# Crystals that contain aluminium: minimum direct gaps

This table brings together 15 crystals that contain aluminium and reports their minimum direct gaps, which we compute with LDA in FLEUR. Before these calculations, the crystal structures had been relaxed with r2SCAN. The mean atomic mass in the table follows from the formula and not from the calculations.

| crystal | structure | mean atomic mass (u) | minimum direct gap (eV) |
|---|---|---|---|
| AlBN2 | P-4m2 | 16.45 | 3.033 |
| YAlInN3 | Imm2 | 45.45 | 1.319 |
| Al4AsP3 | Amm2 | 34.47 | 1.342 |
| Y2AlIn3N6 | Cm | 52.77 | 0.541 |
| AlInAsP | Pmm2 | 61.92 | 0.874 |
| YAlP2 | P3m1 | 44.46 | 1.495 |
| Sr2AlBiO6 | Fm-3m | 50.72 | 0.218 |
| Al2GaSb3 | I-4m2 | 81.49 | 0.563 |
| LiAlTe2 | I-42d | 72.28 | 2.304 |
| Sc5Al3N8 | R-3m | 26.11 | 1.411 |
| AlIn2P3 | P3m1 | 58.26 | 0.983 |
| AlSbAs2 | Pmn2_1 | 74.65 | 0.935 |
| AlInCu2O4 | P-3m1 | 41.61 | 1.338 |
| AlIn5As2P4 | P3m1 | 72.90 | 0.244 |
| Al2O3 | R-3c | 20.39 | 6.204 |

At the top of the range in minimum direct gap stands Al2O3 with 6.204 eV. At the bottom stands Sr2AlBiO6 with 0.218 eV. Crystals with a higher mean atomic mass tend to have a smaller minimum direct gap.

LiAlTe2 and YAlInN3 run against this trend: LiAlTe2 has the higher mean atomic mass (72.28 u against 45.45 u), yet its minimum direct gap is larger, 2.304 eV against 1.319 eV. Averaged over the 3 crystals that contain oxygen, the minimum direct gap comes to 2.587 eV, compared with 1.254 eV for the rest.